Below we give the density and volume per atom for 8 crystals that contain oxygen, as calculated with PBE in VASP. Unlike the other columns, the mean atomic mass is not a calculated result. It follows from the formula alone.

```
crystal  structure  mean atomic mass (u)  density (g/cm³)  volume per atom (Å³)
Nb2SiO3     P6/mmm                    44                6                  12.0
La2O3        P-62m                    65                5                  23.0
BeCdO2    P6_3/mmc                    38                6                  10.8
Cd3O        P4/mbm                    88                8                  18.3
Li5SbO      P4/mmm                    25                2                  17.1
Ti2NO       P4/mmm                    31                5                   9.7
SrO       P6_3/mmc                    52                4                  20.8
TaAlO3       F-43m                    51                7                  11.4
```

A higher mean atomic mass mostly goes with a larger volume per atom in this set. Compared with Li5SbO, BeCdO2 has a higher mean atomic mass (38 u against 25 u), yet a smaller volume per atom (10.8 Å³ against 17.1 Å³), contrary to the trend. With almost equal mean atomic mass, 52 u for SrO and 51 u for TaAlO3, the two crystals still differ clearly in volume per atom: 20.8 Å³ against 11.4 Å³.